Elastic constant C33, density and volume per atom of crystals of space group P4/mmm

I calculated the elastic constant C33, density and volume per atom of 12 crystals of space group P4/mmm with PET-OMat-S+D3(BJ) in UPET, and the table below lists the results.

| crystal | C33 (GPa) | density (g/cm³) | volume per atom (Å³) |
|---|---|---|---|
| K5PH2 | 8.9 | 1.489 | 31.84 |
| Na5PH2 | 10.4 | 1.489 | 20.63 |
| Na3HI2 | 22.8 | 2.917 | 30.72 |
| CsRbSn2I6 | 43.0 | 4.265 | 47.39 |
| CsNaPb2Br6 | 44.7 | 4.114 | 42.37 |
| CsNaPb2Cl6 | 46.4 | 3.513 | 37.01 |
| LiMg6InO8 | 257.0 | 4.193 | 9.79 |
| BaZr2PbO6 | 304.1 | 7.045 | 14.68 |
| BaSrZr2O6 | 312.2 | 5.721 | 14.61 |
| BaCaZr2O6 | 316.9 | 5.253 | 14.41 |
| YAlN2 | 365.4 | 5.006 | 11.93 |
| YScN2 | 367.6 | 5.209 | 12.90 |

I get the lowest elastic constant C33 for K5PH2 (8.9 GPa) and the highest elastic constant C33 for YScN2 (367.6 GPa). The density and the elastic constant C33 tend to rise together in this table, although a few rows break the pattern. I note BaZr2PbO6 as an exception. Against YAlN2, it has the higher density (7.045 g/cm³ against 5.006 g/cm³), while its elastic constant C33 is lower (304.1 GPa against 365.4 GPa). CsRbSn2I6 and LiMg6InO8 have nearly the same density (4.265 g/cm³ and 4.193 g/cm³), but clearly different elastic constants C33 (43.0 GPa and 257.0 GPa). Mean elastic constant C33: 31.1 GPa over the 4 crystals that contain sodium, 246.9 GPa over all others.